Table of shear modulus, mean nearest-neighbour distance, Debye temperature and formation energy for crystals of four elements

The shear modulus, mean nearest-neighbour distance, Debye temperature and formation energy reported here for 19 crystals of four elements are calculated values. I obtained them with MACE-MPA-0, as implemented in MACE 0.3.16, and list them in the table.

| crystal | structure | shear modulus (GPa) | mean nearest-neighbour distance (Å) | elastic Debye temperature (K) | formation energy (eV/atom) |
|---|---|---|---|---|---|
| Cs2Y2S3O | Pm | 22.0 | 2.74 | 250.7 | -2.0156 |
| Tl3AsSeS2 | Cm | 3.9 | 2.64 | 82.5 | -0.3202 |
| Co2Cu3AgSn2 | Amm2 | 38.6 | 2.62 | 279.0 | 0.1170 |
| CsKFe4As4 | Cmmm | 27.4 | 2.57 | 269.0 | -0.2689 |
| AlGa2InSe6 | Cm | 18.1 | 2.49 | 215.9 | -0.5740 |
| Ta2Co11NiMo2 | Amm2 | 105.8 | 2.49 | 451.9 | -0.1344 |
| HfCoNiSi2 | P4_2/mmc | 87.2 | 2.38 | 442.6 | -0.7595 |
| CsAlSO | Imma | 26.0 | 2.29 | 308.9 | -1.8962 |
| TiSnPb2O6 | P4/mmm | 80.8 | 2.15 | 432.9 | -1.9715 |
| HfV2CN2 | P3m1 | 132.9 | 2.11 | 594.9 | -1.0244 |
| HfTi2CN2 | I4mm | 178.7 | 2.10 | 700.9 | -1.5555 |
| BaMg2Hg3O6 | C2/m | 25.1 | 2.09 | 242.4 | -1.6226 |
| Ga3Fe3N4Cl4 | Imm2 | 21.4 | 2.08 | 296.0 | -0.2602 |
| ZrTiSn2O6 | R3m | 20.1 | 2.01 | 265.8 | -2.4906 |
| LaYTa2O8 | C2 | 61.2 | 1.99 | 402.5 | -3.4218 |
| Zn4AlGaO7 | P6_3/mmc | 49.4 | 1.97 | 455.9 | -1.9329 |
| YScGa2O6 | P2_1/c | 59.7 | 1.93 | 498.4 | -2.7102 |
| YNbSi2O8 | I-4m2 | 74.2 | 1.74 | 606.6 | -3.0034 |
| Na2Li2B2O5 | P1 | 26.4 | 1.66 | 513.2 | -2.2948 |

The shear modulus ranges from 3.9 GPa for Tl3AsSeS2 to 178.7 GPa for HfTi2CN2. Crystals with a higher Debye temperature tend to have a higher shear modulus as well, although the trend is not strict. I find a departure from this tendency in Na2Li2B2O5 and TiSnPb2O6. The Debye temperature is 513.2 K for Na2Li2B2O5 and 432.9 K for TiSnPb2O6, so it is higher for Na2Li2B2O5, yet the shear modulus of Na2Li2B2O5, 26.4 GPa, is lower than the 80.8 GPa of TiSnPb2O6. The mean shear modulus is 132.9 GPa among the 3 crystals that contain hafnium and 41.3 GPa among those that do not.